# Table of formation energy and minimum direct gap for crystals that contain silicon

Using GPAW with r2SCAN, formation energy and minimum direct gap were computed for 14 crystals that contain silicon, and these values make up the table below. Keep in mind that the mean atomic mass follows from the formula alone.

| crystal | structure | mean atomic mass (u) | formation energy (eV/atom) | minimum direct gap (eV) |
|---|---|---|---|---|
| Si2Ge3Sn | Cc | 65 | 0.0454 | 0.796 |
| SiGe5 | Imm2 | 65 | 0.0089 | 0.908 |
| Si3Ge2Sn | Imm2 | 58 | 0.0820 | 0.314 |
| SiGeAs2O | P2_1 | 53 | −0.5750 | 1.428 |
| SiSn3O8 | P2/m | 43 | −2.0216 | 2.253 |
| HfSi2Ge4SnO16 | Cm | 37 | −2.2277 | 2.868 |
| SiGeSnO6 | Cc | 35 | −2.1332 | 3.511 |
| SiGe2SnO8 | P-1 | 35 | −2.0204 | 2.675 |
| SiGeO4 | C222_1 | 27 | −2.3071 | 5.192 |
| Si6GeC5 | P31m | 25 | −0.0307 | 1.879 |
| TiSi4C5 | Imm2 | 22 | −0.2480 | 1.540 |
| SiO2 | P3_121 | 20 | −2.9352 | 6.872 |
| Si3CO8 | Fmm2 | 19 | −2.3109 | 6.079 |
| BeSiN2 | Pca2_1 | 16 | −1.2370 | 5.357 |

Next, set minimum direct gap against formation energy. On the whole, the crystals with a larger minimum direct gap are those with a lower formation energy. Compare BeSiN2 with HfSi2Ge4SnO16. With 5.357 eV against 2.868 eV, BeSiN2 has the larger minimum direct gap, and still its formation energy is higher: −1.2370 eV/atom against −2.2277 eV/atom. Reading down the column, Si3Ge2Sn has the highest formation energy, 0.0820 eV/atom, and SiO2 the lowest, −2.9352 eV/atom. The 8 crystals that contain oxygen have a mean formation energy of −2.0664 eV/atom. The others average −0.2299 eV/atom.